**Films with (100) faces that contain oxygen: surface energy and electron affinity**

Using PBE in Quantum ESPRESSO, we calculated the surface energy and electron affinity of 13 films with (100) faces that contain oxygen, and the results are listed below.

| crystal | crystal structure | film | surface energy (J/m²) | electron affinity (eV) |
|---|---|---|---|---|
| MgGeO3(100) | C2/m | 11.6 Å | 0.63 | 5.050 |
| SrZrO3(100) | Pnma | 11.8 Å | 1.08 | 2.135 |
| Na4ZrCO6(100) | C2 | 14.0 Å | 0.45 | 1.546 |
| LiSiNO(100) | Pca2_1 | 13.1 Å | 1.52 | 2.362 |
| Na2LiCo3O6(100) | C2/m | 18.9 Å | 0.69 | 2.474 |
| Sr2MgB2O6(100) | C2/m | 8.0 Å | 0.84 | 1.218 |
| LuTiClO3(100) | C2/m | 14.3 Å | 0.90 | 5.073 |
| NbVO5(100) | Pmn2_1 | 7.4 Å | 0.36 | 4.867 |
| MgPbO2(100) | P4/nmm | 6.4 Å | 0.63 | 3.374 |
| LaLuO3(100) | Pnma | 12.0 Å | 1.00 | 2.109 |
| MgTa2O6(100) | P4_2/mnm | 9.5 Å | 1.00 | 4.763 |
| NbSi2BiO8(100) | I-4m2 | 10.3 Å | 0.36 | 4.774 |
| BeO(100) | P4_2/mnm | 4.6 Å | 0.51 | 1.457 |

Knowing the electron affinity of a crystal in this set tells you little about its surface energy. MgTa2O6(100) and NbSi2BiO8(100) have nearly the same electron affinity (4.763 eV and 4.774 eV), but their surface energy differs clearly: 1.00 J/m² against 0.36 J/m².